Change in volume per atom and distance to the site's neighbours for point defects in crystals that contain selenium

VASP 6.6.1 was used with PBE+D3(BJ) to calculate the change in volume per atom and distance to the site's neighbours of the 18 point defects in crystals that contain selenium tabulated below.

| crystal | crystal structure | defect | change in volume (%) | mean distance to neighbours (Å) |
|---|---|---|---|---|
| ScSbTe2Se | Cm | Pb-doped, cell of 30 atoms | 2.71 | 3.328 |
| Sb4Te5Se | P2/m | Cl-doped, cell of 40 atoms | 0.74 | 3.136 |
| BiSe | P-3m1 | 16.7% Pb | −0.85 | 3.074 |
| Bi2Se3 | Pnma | 12.5% Cr | −2.49 | 2.859 |
| ZrSnSe3S | P3m1 | As-doped, −1% biaxial strain in the (0001) plane, cell of 24 atoms | −2.38 | 2.709 |
| W2Se3S | P3m1 | 16.7% Br | 0.99 | 2.707 |
| HfTiSe2S2 | P-3m1 | 12.5% Br | 2.60 | 2.696 |
| Al4Se3S | P3m1 | 6.25% Sn | 0.00 | 2.648 |
| Hf3TiSe8 | P2/m | As-doped, cell of 24 atoms | −1.10 | 2.647 |
| TiMoSe2S2 | P-6m2 | Br-doped, cell of 24 atoms | 2.46 | 2.643 |
| ZrHfSnSe6 | P3m1 | Ta-doped, cell of 36 atoms | −1.40 | 2.621 |
| SnSe2 | P6_3mc | Nb-doped, −3% biaxial strain in the (0001) plane, cell of 24 atoms | −0.84 | 2.611 |
| PtSn2Se6 | P-3m1 | Al-doped, cell of 36 atoms | −2.35 | 2.598 |
| Mo2TeSe3 | Pmn2_1 | V-doped, cell of 24 atoms | −0.50 | 2.571 |
| ZrTiSeS3 | P3m1 | As-doped, cell of 24 atoms | −0.54 | 2.546 |
| HfSe2 | CdI2 type | 5.56% P, −3% biaxial strain in the (0001) plane | −0.72 | 2.521 |
| Se2S7 | P1 | 25% As | 0.41 | 2.285 |
| WMoSe2S2 | P-6m2 | N-doped, cell of 24 atoms | −1.30 | 2.026 |

Within this table, distance to the site's neighbours and change in volume per atom show no clear relationship. As-doped Hf3TiSe8 (2.647 Å) and Br-doped TiMoSe2S2 (2.643 Å) are almost matched in distance to the site's neighbours, yet their change in volume per atom differs noticeably, at −1.10 % and 2.46 % respectively. The largest change in volume per atom in the table belongs to Pb-doped ScSbTe2Se (2.71 %), and the smallest to Bi2Se3 with 12.5% Cr (−2.49 %).